## The maximum zone-centre phonon frequency without LO shift and density of states near the Fermi level of crystals that contain aluminium

Below, the maximum zone-centre phonon frequency without LO shift and density of states near the Fermi level of 15 crystals that contain aluminium are shown. These values were obtained from PBEsol calculations in the unnamed code.

| crystal | structure | max. phonon at Γ, no LO shift (cm⁻¹) | DOS within 0.2 eV of the Fermi level (states/eV per atom) |
|---|---|---|---|
| Al2CuAg | Heusler | 237.79 | 0.386 |
| Al4CuIr5 | P4/mmm | 451.24 | 0.281 |
| TiNbAlC | P-6m2 | 658.58 | 0.340 |
| Al2W4CN | P-3m1 | 743.69 | 0.752 |
| MgAl | Fd-3m | 267.04 | 0.422 |
| AlCuRu2 | Heusler | 339.22 | 1.192 |
| NbAl5Ni2 | I4/mmm | 372.53 | 0.296 |
| ThAl | Cmcm | 350.08 | 1.010 |
| TaNbAl6 | Cmmm | 396.61 | 0.136 |
| AlIn | Fd-3m | 145.78 | 0.476 |
| Ti3AlGe | Pm-3m | 495.26 | 0.930 |
| AlW | Cmmm | 356.14 | 0.470 |
| AlCuAg2 | I-4m2 | 235.69 | 0.299 |
| Al6WMo | P4/mmm | 382.60 | 0.754 |
| BaAl2 | P4/nmm | 287.05 | 0.287 |

For these crystals, the maximum zone-centre phonon frequency without LO shift cannot be told from the density of states near the Fermi level. No clear relation is found. If only the 3 crystals that contain niobium are taken, the mean density of states near the Fermi level is 0.257 states/eV per atom. For the others, the mean is 0.605 states/eV per atom.